The table lists Fermi velocity and mean nearest-neighbour distance for 7 crystals that contain silicon, calculated with PBE+D3 in CP2K.

```
crystal  structure  mean Fermi velocity (×10⁵ m/s)  mean nearest-neighbour distance (Å)
LiSiGe         R3m                            7.70                               2.5096
SiC           Pmma                            8.56                               1.7592
CaSi          Cmcm                            4.01                               2.7483
CaSiGe         R3m                            4.28                               2.6753
SnGeSiC       Pmm2                            8.20                               2.1303
BaSiGe         R3m                            3.78                               2.8263
BaSi2       P6/mmm                            5.54                               2.7325
```

- The Fermi velocity and the mean nearest-neighbour distance tend to move in opposite directions: a higher Fermi velocity mostly comes with a smaller mean nearest-neighbour distance.
- BaSi2 does not fit this trend. Its Fermi velocity is higher than that of CaSiGe (5.54 ×10⁵ m/s against 4.28 ×10⁵ m/s), yet its mean nearest-neighbour distance is larger (2.7325 Å against 2.6753 Å).
- The mean nearest-neighbour distance is largest for BaSiGe, at 2.8263 Å, and smallest for SiC, at 1.7592 Å.